**Calculated elastic constant C33 and lattice parameter a of crystals of space group P3_221**

This table collects the elastic constant C33 and lattice parameter a of 6 crystals of space group P3_221. Each value was calculated in SevenNet 0.13.0 with SevenNet-l3i5.

\begin{tabular}{lrr}
\hline
crystal & C33 (GPa) & a (Å) \\
\hline
GaNO4 & 175.4 & 4.535 \\
AlNO4 & 161.4 & 4.580 \\
SiO2 & 87.2 & 5.028 \\
GeO2 & 96.8 & 5.101 \\
AlAsO4 & 79.6 & 5.132 \\
SnO2 & 39.0 & 5.432 \\
\hline
\end{tabular}

The elastic constant C33 and the lattice parameter a tend to move in opposite directions: where the elastic constant C33 is higher, the lattice parameter a is mostly smaller. The comparison of GeO2 with SiO2 departs from the trend: the elastic constant C33 is 96.8 GPa for GeO2 and 87.2 GPa for SiO2, but the lattice parameter a is 5.101 Å and 5.028 Å, so GeO2 has the larger value. Of all entries, SnO2 shows the largest lattice parameter a and GaNO4 the smallest, with values of 5.432 Å and 4.535 Å.